How films that contain silicon compare in density of states near the Fermi level and work function

The table below lists the density of states near the Fermi level and work function of 7 films that contain silicon, all calculated with r2SCAN in VASP. Before these calculations, PBEsol relaxes the crystal structures.

| crystal | crystal structure | film | DOS within 0.2 eV of the Fermi level (states/eV per atom) | work function (eV) |
|---|---|---|---|---|
| HfSi(001) | Pnma | 10.4 Å | 0.6 | 4.082 |
| NiSi(001) | Pmmn | 9.4 Å | 0.4 | 4.623 |
| Pd2SiGe(100) | P2_1 | 9.8 Å | 0.3 | 4.603 |
| CoSi2(110) | – | 9 Å, Si at the surface | 0.5 | 4.937 |
| Ta3Si2Ge4(001) | C2 | 13.4 Å | 0.6 | 4.327 |
| CaSi(001) | Cmcm | 3.9 Å | 1.1 | 2.826 |
| Hf2TaSi2(100) | – | 14 Å, Hf at the surface | 0.6 | 3.991 |

Where the density of states near the Fermi level is higher, the work function tends to be smaller. With a density of states near the Fermi level of 0.5 states/eV per atom, CoSi2(110) outranks Pd2SiGe(100) at 0.3 states/eV per atom. Its work function, however, comes out larger: 4.937 eV for CoSi2(110) against 4.603 eV for Pd2SiGe(100). No crystal here has a density of states near the Fermi level above that of CaSi(001), 1.1 states/eV per atom, and none falls below that of Pd2SiGe(100), 0.3 states/eV per atom.